**Volume per atom and density across crystals that contain tellurium**

The table collects PET-MAD-S 1.6+D3(BJ) results from UPET for the volume per atom and density of 10 crystals that contain tellurium. We take the mean atomic mass from the formula, so it does not depend on the calculations.

| crystal | structure | volume per atom (Å³) | mean atomic mass (u) | density (g/cm³) |
|---|---|---|---|---|
| Bi4Te3Se3 | C2/m | 31.76 | 145.6 | 7.611 |
| MgCdHg2Te4 | Pmm2 | 34.31 | 131.0 | 6.342 |
| ZnHgTeSe | Pmm2 | 28.31 | 118.1 | 6.928 |
| GaInTe2 | Pm | 32.69 | 109.9 | 5.584 |
| WMoTeSe3 | P3m1 | 21.80 | 107.4 | 8.178 |
| AlTe | C2/m | 31.59 | 77.3 | 4.063 |
| Mo4Te3S5 | Pm | 20.66 | 77.2 | 6.208 |
| MgAg2GeTeS3 | Cc | 23.70 | 67.1 | 4.699 |
| KNaTe | half-Heusler | 37.85 | 63.2 | 2.774 |
| Mg3Cd3TeS5 | P31m | 25.04 | 58.2 | 3.857 |

The density and the mean atomic mass follow a common tendency, with a higher density generally going with a higher mean atomic mass. The tendency does not hold for WMoTeSe3 and MgCdHg2Te4. With a density of 8.178 g/cm³, WMoTeSe3 exceeds MgCdHg2Te4 (6.342 g/cm³) in this respect, but its mean atomic mass of 107.4 u is lower than that of MgCdHg2Te4, which is 131.0 u. Although the atoms of MgCdHg2Te4 are heavier, it is the less dense of the two because they take up more room, with a volume per atom of 34.31 Å³ against 21.80 Å³ for WMoTeSe3. Since density is the mean atomic mass divided by the volume per atom, this difference in volume accounts for the result. Crystals that contain selenium, 3 in number, reach a mean density of 7.572 g/cm³, while the others reach 4.790 g/cm³.